Crystals of space group P-6: calculated elastic constant C33 and maximum zone-centre phonon frequency without LO shift

The table that follows reports the elastic constant C33 and maximum zone-centre phonon frequency without LO shift of 13 crystals of space group P-6, each calculated with SevenNet-0 in SevenNet 0.13.0.

| crystal | C33 (GPa) | max. phonon at Γ, no LO shift (cm⁻¹) |
|---|---|---|
| Zr3Co3SiGe2 | 202 | 318.7 |
| Ti3Pt3Si2Ge | 187 | 366.5 |
| Hf2Ru2AsP | 230 | 321.7 |
| Ba2CuSe3 | 54 | 247.0 |
| Co3Pd3Si2Ge | 255 | 340.4 |
| TiTaVN3 | 510 | 573.7 |
| Co3W3Si2Ge | 280 | 362.5 |
| ZrTaVN3 | 551 | 578.9 |
| Ba2ZnS3 | 39 | 301.5 |
| HfTaVN3 | 538 | 574.5 |
| Hf3Ge3N8 | 255 | 806.4 |
| Ba2CuS3 | 38 | 327.5 |
| TaNbC2 | 487 | 736.1 |

Among these crystals, Hf3Ge3N8 has the highest maximum zone-centre phonon frequency without LO shift at 806.4 cm⁻¹, while Ba2CuSe3 has the lowest at 247.0 cm⁻¹. As a rule, though not without exceptions, a higher maximum zone-centre phonon frequency without LO shift goes along with a higher elastic constant C33 in this set.

Compare Hf3Ge3N8 with TiTaVN3. The maximum zone-centre phonon frequency without LO shift is higher for Hf3Ge3N8 (806.4 cm⁻¹ against 573.7 cm⁻¹), but the elastic constant C33 of Hf3Ge3N8 is lower (255 GPa against 510 GPa). Ti3Pt3Si2Ge and Hf2Ru2AsP likewise do not follow the pattern: with a maximum zone-centre phonon frequency without LO shift of 366.5 cm⁻¹, Ti3Pt3Si2Ge lies above Hf2Ru2AsP at 321.7 cm⁻¹, but the elastic constant C33 of Ti3Pt3Si2Ge, 187 GPa, is lower than the 230 GPa found for Hf2Ru2AsP. Along TiTaVN3 573.7 cm⁻¹, ZrTaVN3 578.9 cm⁻¹, HfTaVN3 574.5 cm⁻¹, in which only one element changes down its group, the maximum zone-centre phonon frequency without LO shift follows no steady trend.